### Crystals of three elements, calculated minimum direct gaps

Listed are 9 crystals of three elements with their minimum direct gaps, as calculated with PBEsol+U in VASP. The crystal structures were relaxed beforehand with PBEsol. The mean atomic mass column follows directly from each formula and was not calculated.

| crystal | structure | mean atomic mass (u) | minimum direct gap (eV) |
|---|---|---|---|
| Al3NO3 | R-3m | 20 | 4.09 |
| MgZnO2 | R-3m | 30 | 3.27 |
| ZrTiO4 | Cmmm | 34 | 2.59 |
| ZrGeO4 | P2/c | 38 | 3.56 |
| BaTi2O5 | C2 | 39 | 2.90 |
| La2Ti2O7 | Fd-3m | 44 | 3.49 |
| Cu2AuCl3 | Cmc2_1 | 72 | 0.80 |
| GaCuSe2 | I-42d | 73 | 0.42 |
| Ag2AuCl3 | Cmcm | 87 | 0.22 |

Where the minimum direct gap is larger, the mean atomic mass is mostly lower. One exception is La2Ti2O7 compared with ZrTiO4: its minimum direct gap is larger (3.49 eV against 2.59 eV), but its mean atomic mass is higher (44 u against 34 u).